**Calculated density and mean nearest-neighbour distance of crystals that contain phosphorus**

For 12 crystals that contain phosphorus, density and mean nearest-neighbour distance were calculated with MACE-MPA-0 using MACE. The results are given below. Mean atomic masses are derived from the formulas, not from the calculations.

| crystal | density (g/cm³) | mean nearest-neighbour distance (Å) | mean atomic mass (u) |
|---|---|---|---|
| Al6AsP5 (Cm) | 2.5 | 2.322 | 32.64 |
| RbPH2O4 (I-42d) | 2.8 | 1.477 | 22.81 |
| AlInP6O18 (P1) | 3.0 | 1.559 | 23.68 |
| AlGa2InP4 (P-4m2) | 3.8 | 2.417 | 50.64 |
| Al3Sb2As3P2 (R3m) | 3.9 | 2.491 | 61.12 |
| AlGaSbP (Pmm2) | 4.2 | 2.473 | 62.36 |
| Ga4AsP3 (Amm2) | 4.3 | 2.394 | 55.84 |
| In2BAsP2 (P3m1) | 4.6 | 2.323 | 62.89 |
| AlInBiP (P3m1) | 5.6 | 2.587 | 95.44 |
| Nb8AsP7 (C2) | 6.8 | 2.518 | 64.69 |
| Nb4AsP3 (C2) | 7.0 | 2.531 | 67.43 |
| Fe3Ni3AsP2 (Pm) | 7.8 | 2.279 | 53.39 |

Where the mean atomic mass is higher, the mean nearest-neighbour distance is usually larger too. Compared with AlGa2InP4, In2BAsP2 has a higher mean atomic mass (62.89 u against 50.64 u) but a smaller mean nearest-neighbour distance (2.323 Å against 2.417 Å), contrary to the tendency. The mean nearest-neighbour distance ranges from 1.477 Å for RbPH2O4 to 2.587 Å for AlInBiP.